## Work function and surface energy of films that contain molybdenum

The table lists the work function and surface energy of 8 films that contain molybdenum. All values were calculated with PBEsol in VASP.

| crystal | crystal structure | film | work function (eV) | surface energy (J/m²) |
|---|---|---|---|---|
| Al5Mo(10-10) | P6_322 | 4.2 Å | 4.456 | 2.04 |
| TaMo3N4(10-10) | P-3m1 | 9.9 Å | 4.699 | 2.31 |
| MoSi2(0001) | P6_222 | 4.4 Å | 4.316 | 2.32 |
| WMoSi4(010) | P2_1/m | 6.8 Å | 4.338 | 2.48 |
| NiMo3(111) | Cu3Au type | 6.6 Å | 4.903 | 2.88 |
| TaNbW2Mo2(010) | Amm2 | 9.0 Å | 4.702 | 3.07 |
| ReMo2(001) | Fmmm | 19.9 Å | 4.818 | 3.23 |
| W4Mo(010) | Fmmm | 6.7 Å | 4.943 | 3.59 |

The highest surface energy in the table is that of W4Mo(010). The lowest is that of Al5Mo(10-10). The work function and the surface energy tend to go together. A larger work function mostly comes with a higher surface energy. An exception appears with Al5Mo(10-10) and MoSi2(0001). Of the two, Al5Mo(10-10) has the larger work function: 4.456 eV versus 4.316 eV. Its surface energy, however, is lower: 2.04 J/m² versus 2.32 J/m². Likewise, compare TaMo3N4(10-10) with WMoSi4(010). The work function of TaMo3N4(10-10) is 4.699 eV, and that of WMoSi4(010) is 4.338 eV. The larger work function belongs to TaMo3N4(10-10). The surface energy of TaMo3N4(10-10) is nevertheless lower, with 2.31 J/m² against 2.48 J/m². The work function of TaMo3N4(10-10) is 4.699 eV, and that of TaNbW2Mo2(010) is 4.702 eV. These are close. The surface energy is not: 2.31 J/m² for TaMo3N4(10-10), 3.07 J/m² for TaNbW2Mo2(010).